**Point defects in crystals that contain platinum, calculated density of states near the Fermi level and distance to the site's neighbours**

I calculated the density of states near the Fermi level and distance to the site's neighbours for 7 point defects in crystals that contain platinum with SG4, using VASP, and list the results below.

```
crystal,crystal structure,defect,DOS within 0.4 eV of the Fermi level (states/eV per atom),mean distance to neighbours (Å)
In2Pt,antifluorite,12.5% Sn,0.366,2.960
V3Pt,Pm-3n,"W-doped, cell of 32 atoms",1.227,2.789
CuPt,R-3m,"Ag-doped, cell of 32 atoms",0.502,2.685
Cu3Pt,Cu3Au type,"Ag-doped, cell of 32 atoms",0.413,2.612
InPt7,Fm-3m,"Ga-doped, cell of 64 atoms",1.146,2.752
Ti2PdPt9,P4/mmm,"Cu-doped, cell of 24 atoms",0.710,2.708
Pt2Si,P-62m,5.56% Ni,0.217,2.710
```

I see no clear relation between density of states near the Fermi level and distance to the site's neighbours in this table. The distance to the site's neighbours is largest for In2Pt with 12.5% Sn and smallest for Ag-doped Cu3Pt.